**Table of formation energy and shear modulus for crystals that contain phosphorus**

Here I have collected formation energy and shear modulus for 8 crystals that contain phosphorus. All values were calculated with PBEsol, using GPAW.

| crystal | structure | formation energy (eV/atom) | shear modulus (GPa) |
|---|---|---|---|
| FeP2 | Pnnm | -0.6797 | 164.4 |
| NbP | WC type | -1.1033 | 120.5 |
| Nb6As5P | C2 | -0.8102 | 100.8 |
| Ru2P | antifluorite | -0.3294 | 60.9 |
| Al3AsP2 | Cc | -0.5268 | 43.4 |
| Al4As3P | Pmm2 | -0.4652 | 40.8 |
| Al3In2P5 | Imm2 | -0.4308 | 39.9 |
| In2SbP | P-4m2 | -0.1060 | 25.2 |

The highest shear modulus in the table belongs to FeP2 (164.4 GPa), the lowest to In2SbP (25.2 GPa). Broadly, a higher shear modulus comes with a lower formation energy in this table, although the pattern is not strict. Ru2P and Al4As3P go against this tendency. Ru2P has the higher shear modulus (60.9 GPa against 40.8 GPa), yet its formation energy is higher (-0.3294 eV/atom against -0.4652 eV/atom). The mean shear modulus is 41.4 GPa for the 3 crystals that contain aluminium and 94.4 GPa for the rest.